The table below collects the distance to the site's neighbours and change in volume per atom of 8 point defects in crystals that contain niobium, all of which were calculated with PET-MAD-S 1.6 in UPET.

| crystal | crystal structure | defect | mean distance to neighbours (Å) | change in volume (%) |
|---|---|---|---|---|
| NbVCN | R3m | 25% Sb | 2.2093 | 6.2 |
| Ta2Nb3N5 | P-6m2 | Mo-doped, cell of 40 atoms | 2.2112 | −0.4 |
| Nb2C | CdI2 type | B-doped, −1% biaxial strain in the (0001) plane, cell of 27 atoms | 2.2210 | 0.0 |
| NbN | NiAs type | Sb-doped, cell of 36 atoms | 2.3585 | 2.0 |
| TiTa2NbC4 | Cmmm | 6.25% Ge | 2.4375 | 3.9 |
| Ti2TaNbRu4 | P4/mmm | 25% Hf | 2.7602 | 2.0 |
| Nb3Ge | Pm-3n | 25% Sb | 2.9492 | 2.1 |
| Nb3Sn | Pm-3n | 12.5% Sb | 2.9614 | −0.1 |

Of all the crystals listed, Nb3Sn with 12.5% Sb shows the largest distance to the site's neighbours (2.9614 Å), while the smallest distance to the site's neighbours belongs to NbVCN with 25% Sb (2.2093 Å). No clear relation between the distance to the site's neighbours and the change in volume per atom emerges from these results. Averaging the distance to the site's neighbours separately gives 2.2597 Å for the 3 crystals that contain nitrogen and 2.6659 Å for the rest of the table. NbVCN with 25% Sb and B-doped Nb2C share almost the same distance to the site's neighbours (2.2093 Å as against 2.2210 Å), and yet the change in volume per atom of NbVCN with 25% Sb, 6.2 %, stands clearly apart from the 0.0 % of B-doped Nb2C.